### Results for crystals that contain arsenic: mean nearest-neighbour distance, effective hole mass, bulk modulus and longitudinal speed of sound

We calculated the mean nearest-neighbour distance, effective hole mass, bulk modulus and longitudinal speed of sound of 8 crystals that contain arsenic with PBEsol, running VASP, and the values are set out in the table below.

```
crystal                mean nearest-neighbour distance (Å)  hole mass (mₑ)  bulk modulus (GPa)  longitudinal speed of sound (km/s)
BaMg2As2 (P-3m1)                                    2.8224            0.26                  49                                4.76
Al2In2Sb3As (Pmm2)                                  2.6504            0.07                  51                                4.14
In4AsP3 (I-42m)                                     2.5567            0.07                  64                                4.58
MgGeSbAs (I2_12_12_1)                               2.5503            0.09                  48                                4.15
Al2Ga2SbAs3 (P-4m2)                                 2.4928            0.13                  65                                4.99
Al3In2As3P2 (Imm2)                                  2.4579            0.20                  70                                5.32
Co2SbAsSe2 (P2_1)                                   2.3820            0.42                 132                                5.63
Al5GaAsPN4 (P3)                                     1.9804            0.53                 134                                7.85
```

As a tendency, the longitudinal speed of sound increased along with the bulk modulus across the table. This did not hold for Al2In2Sb3As and BaMg2As2. The bulk modulus of Al2In2Sb3As was higher (51 GPa against 49 GPa), while its longitudinal speed of sound was lower (4.14 km/s against 4.76 km/s). A similar bulk modulus did not mean a similar longitudinal speed of sound. The crystals Co2SbAsSe2 and Al5GaAsPN4 had a bulk modulus of 132 GPa and 134 GPa, but a longitudinal speed of sound of 5.63 km/s and 7.85 km/s.